In this table you will find 12 crystals that contain cadmium. I computed their Poisson's ratio, formation energy and band gap with PBEsol, running VASP.

```
crystal       structure  Poisson's ratio  formation energy (eV/atom)  band gap (eV)
Cd2SeS           P4/mmm           0.3065                     -0.4853           0.00
Li2CdSiS4         I-42m           0.3212                     -0.9856           2.58
Ca2CdSe2F2        P-4m2           0.2934                     -2.3997           1.95
CdSnAs2            R-3m           0.3245                     -0.0088           0.00
CdHg2S3            Imm2           0.3773                     -0.3207           0.00
Cd2SiSnP4           I-4           0.2971                     -0.1407           1.16
MgCd2Te2S         I-4m2           0.3635                     -0.5767           1.08
Mg2ZnCdTe2O2         Pm           0.3385                     -1.1717           0.00
SrCd3F8           Pm-3m           0.3645                     -2.6040           3.38
MgSc4CdO8         F-43m           0.3149                     -3.1432           3.53
Cd4TeS3            Pmm2           0.3656                     -0.5363           0.37
SrCd2As2          P-3m1           0.2618                     -0.6192           0.19
```

Of the crystals in the table, CdHg2S3 has the highest Poisson's ratio (0.3773) and SrCd2As2 the lowest (0.2618). In this set, the band gap and the Poisson's ratio appear to vary independently of each other. Among the 3 crystals that contain tellurium, the Poisson's ratio averages 0.3559. Among the others it averages 0.3179.